Maximum atomic spin moment, change in volume per atom and distance to the site's neighbours of indium-doped crystals that contain oxygen

We calculated the maximum atomic spin moment, change in volume per atom and distance to the site's neighbours of 9 indium-doped crystals that contain oxygen with r2SCAN, running the calculations in the unnamed plane-wave code. The table gathers the results.

| crystal | crystal structure | defect | max. spin moment of an atom (μB) | change in volume (%) | mean distance to neighbours (Å) |
|---|---|---|---|---|---|
| V2Mn2O7 | C2/m | In-doped, cell of 33 atoms | 3.97 | 1.0 | 2.17 |
| WSnO5 | Cm | In-doped, cell of 42 atoms | 0.83 | 0.3 | 2.16 |
| Mg2SiO4 | spinel | In-doped, cell of 56 atoms | 0.22 | 2.6 | 2.26 |
| CaGe2O5 | Pbam | In-doped, cell of 32 atoms | 0.22 | 3.9 | 2.11 |
| SrSiO3 | C2/c | In-doped, cell of 30 atoms | 0.21 | 3.0 | 2.02 |
| GeO2 | Pbcn | In-doped, cell of 24 atoms | 0.18 | 5.2 | 2.10 |
| HfTiPb2O6 | P4mm | In-doped, cell of 30 atoms | 0.17 | -0.1 | 2.64 |
| TiZnO3 | R3c | In-doped, cell of 40 atoms | 0.13 | 1.4 | 2.17 |
| ZrO2 | P2_1/c | In-doped, cell of 48 atoms | 0.12 | 0.5 | 2.22 |

A crystal with a larger change in volume per atom will, more often than not, have a smaller distance to the site's neighbours. Not every pair follows this rule. In-doped Mg2SiO4 has a larger change in volume per atom than In-doped WSnO5 (2.6 % against 0.3 %), yet its distance to the site's neighbours is larger: 2.26 Å against 2.16 Å. The largest distance to the site's neighbours belongs to In-doped HfTiPb2O6 (2.64 Å), the smallest to In-doped SrSiO3 (2.02 Å).